### Computed values of band gap, electron affinity and surface energy for films that contain indium

Listed below are 8 films that contain indium with their band gap, electron affinity and surface energy. The values were calculated in VASP 6.6.1 at the PBE level.

```
crystal            crystal structure    film  band gap (eV)  electron affinity (eV)  surface energy (J/m²)
In2CO(11-20)                    P3m1   3.7 Å           0.35                   4.787                   0.71
GaInBAs3(11-20)                 P3m1   5.9 Å           0.20                   4.612                   0.32
AlIn2As3(100)                  I-4m2   6.4 Å           0.38                   4.603                   0.56
MgGaInO4(11-20)                  R3m   6.8 Å           1.66                   4.403                   1.06
InBPN(11-20)                    P3m1   6.8 Å           0.48                   4.348                   0.58
AgInTe2(110)                   I-42d   7.0 Å           1.11                   4.131                   0.22
Ga5InAs3P3(10-10)               P31m  12.0 Å           1.26                   3.890                   0.48
InSb(110)                zinc blende   9.3 Å           0.70                   3.871                   0.35
```

The calculated band gap was largest for MgGaInO4(11-20) (1.66 eV) and smallest for GaInBAs3(11-20) (0.20 eV). In most cases, a larger band gap went with a smaller electron affinity. One counterexample was MgGaInO4(11-20), whose band gap of 1.66 eV was larger than that of InSb(110), at 0.70 eV. Its electron affinity, 4.403 eV, was nevertheless larger than the 3.871 eV found for InSb(110).